## The density, formation energy, volume per atom and net spin moment per atom of crystals that contain lanthanum

The calculations cover 8 crystals that contain lanthanum. They were run with PBE in VASP. The table collects the resulting density, formation energy, volume per atom and net spin moment per atom.

\begin{tabular}{lrrrr}
\hline
crystal & density (g/cm³) & formation energy (eV/atom) & volume per atom (Å³) & net moment per atom (μB) \\
\hline
LaMnPb2 (I4/mmm) & 9.094 & -0.18 & 27.766 & 0.97 \\
LaGdTeO2 (P3m1) & 7.090 & -2.89 & 21.349 & 1.40 \\
LaGdSeO2 (P3m1) & 6.905 & -3.09 & 19.582 & 1.40 \\
La2AlNiO6 (P4/mmm) & 6.824 & -2.73 & 11.180 & 0.02 \\
La2FeBiO6 (P-6m2) & 6.504 & -2.32 & 16.304 & 0.42 \\
KLaRu2O6 (P4/mmm) & 6.375 & -1.72 & 12.403 & 0.10 \\
LaCo2BO6 (R32) & 5.742 & -1.62 & 10.514 & 0.48 \\
LaSc2TiO6 (I-42m) & 4.991 & -3.08 & 12.398 & 0.10 \\
\hline
\end{tabular}

A higher density usually means a larger volume per atom in this table. The link is a tendency, not an exact one. One exception is La2AlNiO6 against KLaRu2O6. La2AlNiO6 has the higher density (6.824 g/cm³ against 6.375 g/cm³). Yet its volume per atom is smaller: 11.180 Å³ against 12.403 Å³. One rule links the quantities. Density equals mean atomic mass over volume per atom. In u and Å³, a factor of 1.6605 converts the result to g/cm³. The density is highest for LaMnPb2 (9.094 g/cm³). It is lowest for LaSc2TiO6 (4.991 g/cm³). Not every crystal in this list is known to be makeable. Calculations of this kind do not settle that. A few exist only on paper.